Below are the lattice parameter a, shear modulus and maximum zone-centre phonon frequency without LO shift of 8 crystals of space group Im-3 that contain oxygen. They were calculated with MACE 0.3.16, using MACE-MPA-0.

| crystal | a (Å) | shear modulus (GPa) | max. phonon at Γ, no LO shift (cm⁻¹) |
|---|---|---|---|
| Mg3Hf4SnO12 | 7.8518 | 95 | 732.9 |
| Hf4Cd3SnO12 | 8.0622 | 80 | 730.6 |
| CaCu3Os4O12 | 7.5380 | 54 | 549.3 |
| Hf4Cu3SnO12 | 7.8079 | 87 | 698.2 |
| Hf4Hg3SnO12 | 8.1184 | 59 | 711.6 |
| Zr4Zn3SnO12 | 7.9489 | 64 | 688.2 |
| Hf4Zn3SnO12 | 7.8666 | 80 | 718.3 |
| SrCu7O12 | 7.3966 | 54 | 501.9 |

Although Hf4Hg3SnO12 and Hf4Zn3SnO12 were nearly matched in maximum zone-centre phonon frequency without LO shift (711.6 cm⁻¹ against 718.3 cm⁻¹), the shear modulus came out at 59 GPa for Hf4Hg3SnO12 and 80 GPa for Hf4Zn3SnO12. Crystals with a higher maximum zone-centre phonon frequency without LO shift mostly had a higher shear modulus as well. Hf4Cd3SnO12 was an exception when compared with Hf4Cu3SnO12. Its maximum zone-centre phonon frequency without LO shift was higher, 730.6 cm⁻¹ against 698.2 cm⁻¹, and yet its shear modulus was lower, 80 GPa against 87 GPa. The 5 crystals that contain hafnium had a mean shear modulus of 80 GPa, the others one of 57 GPa.